This table gives computed density of states near the Fermi level and maximum atomic spin moment for 12 point defects in crystals that contain molybdenum. The calculations used PBEsol as implemented in Quantum ESPRESSO.

```
crystal       crystal structure                               defect  DOS within 0.4 eV of the Fermi level (states/eV per atom)  max. spin moment of an atom (μB)
NbMoN2                    P-3m1           Mn-doped, cell of 32 atoms                                                       0.37                               3.4
MoN                    P6_3/mmc           Fe-doped, cell of 32 atoms                                                       0.42                               2.9
VMoN2                      P3m1                               25% Fe                                                       0.45                               2.7
CrW2MoN4                     Cm            C-doped, cell of 24 atoms                                                       0.56                               0.8
MoSiC2                    P-4m2                             12.5% Cr                                                       0.61                               1.6
Zr3Ta3Mo2Si4               Amm2           Mn-doped, cell of 24 atoms                                                       0.64                               2.7
Mo                          bcc           Co-doped, cell of 32 atoms                                                       0.71                               1.6
Co3Mo                  P6_3/mmc            V-doped, cell of 24 atoms                                                       0.90                               0.4
OsMo3                     Pm-3n           Co-doped, cell of 32 atoms                                                       0.99                               0.5
NiRuMo6                    Pm-3           Mn-doped, cell of 32 atoms                                                       1.08                               1.8
NiMoSi             half-Heusler         Si vacancy, cell of 23 atoms                                                       1.20                               0.2
TaCo4Mo                   F-43m  Co-on-Mo antisite, cell of 24 atoms                                                       1.50                               1.5
```

In most cases, the crystals with a higher density of states near the Fermi level have a smaller maximum atomic spin moment. An exception appears for Mn-doped NiRuMo6 and C-doped CrW2MoN4. Their densities of states near the Fermi level are 1.08 states/eV per atom and 0.56 states/eV per atom, so the density of states near the Fermi level of Mn-doped NiRuMo6 is higher. Their maximum atomic spin moments are 1.8 μB and 0.8 μB, so the maximum atomic spin moment of Mn-doped NiRuMo6 is larger. For the 4 crystals that contain nitrogen, the maximum atomic spin moment averages 2.5 μB. For the others, it averages 1.3 μB. Mn-doped NbMoN2 has the largest maximum atomic spin moment in the table, at 3.4 μB. The Si vacancy in NiMoSi has the smallest, at 0.2 μB.